This entry gives band gaps for 9 crystals of space group Pa-3. The values come from r2SCAN+rVV10 calculations in VASP. The calculations use structures relaxed beforehand with r2SCAN. The mean atomic mass is given for reference. It follows directly from the formula.

| crystal | band gap (eV) | mean atomic mass (u) |
|---|---|---|
| MgO2 | 4.56 | 18.8 |
| BaO2 | 2.97 | 56.4 |
| ZnO2 | 2.76 | 32.5 |
| CdO2 | 1.83 | 48.1 |
| RuTe2 | 0.27 | 118.8 |
| PtSb2 | 0.00 | 146.2 |
| PdSe2 | 0.00 | 88.1 |
| WP2 | 0.00 | 81.9 |
| PdTe2 | 0.00 | 120.5 |

Band gap and mean atomic mass tend to move in opposite directions. Where the band gap is larger, the mean atomic mass is mostly lower. An example that breaks the trend is RuTe2, whose band gap of 0.27 eV is larger than the 0.00 eV of WP2, but whose mean atomic mass of 118.8 u is higher than the 81.9 u of WP2. The 4 crystals that contain oxygen have a mean band gap of 3.03 eV. The others have a mean band gap of 0.05 eV.